For 10 hydrogen interstitials in crystals that contain phosphorus, the table gives the maximum shift of a host atom and defect formation energy, as calculated with MACE-MPA-0 in MACE.

| crystal | crystal structure | defect | max. shift of a host atom (Å) | defect formation energy (eV) |
|---|---|---|---|---|
| In4SbP3 | I-42m | H interstitial, cell of 33 atoms | 0.801 | 0.883 |
| Ga2AsP | Cm | H interstitial, −0.75% biaxial strain in the (11-20) plane, cell of 37 atoms | 0.669 | 1.131 |
| Al6P5N | P31m | H interstitial, cell of 37 atoms | 0.228 | 0.830 |
| GaP | zinc blende | H interstitial, cell of 33 atoms | 0.666 | 1.242 |
| Ba3P4 | Fdd2 | H interstitial, cell of 29 atoms | 0.290 | 0.250 |
| GaAlP2 | P-4m2 | H interstitial, cell of 33 atoms | 0.697 | 1.224 |
| Ga6AsP5 | P3m1 | H interstitial, cell of 49 atoms | 0.688 | 1.224 |
| KMgP | Cmme | H interstitial, −4.5% biaxial strain in the (110) plane, cell of 25 atoms | 0.145 | 0.697 |
| Sc2PBr3 | P4/mmm | H interstitial, cell of 25 atoms | 0.136 | -0.685 |
| CaZnNiP2 | I-4m2 | H interstitial, cell of 26 atoms | 0.386 | 0.866 |

Crystals with a larger maximum shift of a host atom mostly have a higher defect formation energy as well. Counterexample: the H interstitial in In4SbP3 and the H interstitial in GaP. Maximum shift of a host atom: 0.801 Å and 0.666 Å. Defect formation energy: 0.883 eV and 1.242 eV. So the H interstitial in In4SbP3 has the larger maximum shift of a host atom and yet the lower defect formation energy. Average maximum shift of a host atom of the 4 crystals that contain gallium: 0.680 Å. Of the others: 0.331 Å. The maximum shift of a host atom is largest for the H interstitial in In4SbP3 (0.801 Å) and smallest for the H interstitial in Sc2PBr3 (0.136 Å). Defect energies are given for neutral defects, with atoms exchanged with the pure elements.